This table gives the density of states near the Fermi level and volume per atom for 13 crystals that contain zinc. The values come from calculations with PBEsol, done in VASP.

<table>
<tr><th>crystal</th><th>structure</th><th>DOS within 0.2 eV of the Fermi level (states/eV per atom)</th><th>volume per atom (Å³)</th></tr>
<tr><td>Zn2GaCuSe4</td><td>R3m</td><td>0.208</td><td>22.30</td></tr>
<tr><td>Zn4PdPt3</td><td>Pmm2</td><td>0.239</td><td>14.12</td></tr>
<tr><td>Zn4AuPd2Pt</td><td>Pmmm</td><td>0.258</td><td>14.17</td></tr>
<tr><td>Zn7Mo</td><td>Fm-3m</td><td>0.297</td><td>14.14</td></tr>
<tr><td>Zn2AuPd</td><td>Heusler</td><td>0.309</td><td>14.49</td></tr>
<tr><td>ZnCu2P2</td><td>I4/mmm</td><td>0.312</td><td>14.25</td></tr>
<tr><td>NaZn2</td><td>P6/mmm</td><td>0.342</td><td>18.05</td></tr>
<tr><td>Zn3Ni3Au2</td><td>P-4m2</td><td>0.393</td><td>13.03</td></tr>
<tr><td>ZnPt</td><td>P2_13</td><td>0.403</td><td>14.38</td></tr>
<tr><td>Mg2ZnPb2</td><td>P2/c</td><td>0.423</td><td>25.00</td></tr>
<tr><td>Zn3TlAs2P</td><td>P-6m2</td><td>0.447</td><td>21.15</td></tr>
<tr><td>Na6ZnCd2</td><td>C2/m</td><td>0.481</td><td>28.14</td></tr>
<tr><td>ZnNi4O5</td><td>Immm</td><td>0.613</td><td>8.98</td></tr>
</table>

At the top of the range in density of states near the Fermi level stands ZnNi4O5, with 0.613 states/eV per atom. At the bottom stands Zn2GaCuSe4, with 0.208 states/eV per atom. The data give no clear trend between the density of states near the Fermi level and the volume per atom. If only the 3 crystals that contain palladium are counted, the mean density of states near the Fermi level is 0.269 states/eV per atom. The other crystals give a mean of 0.392 states/eV per atom.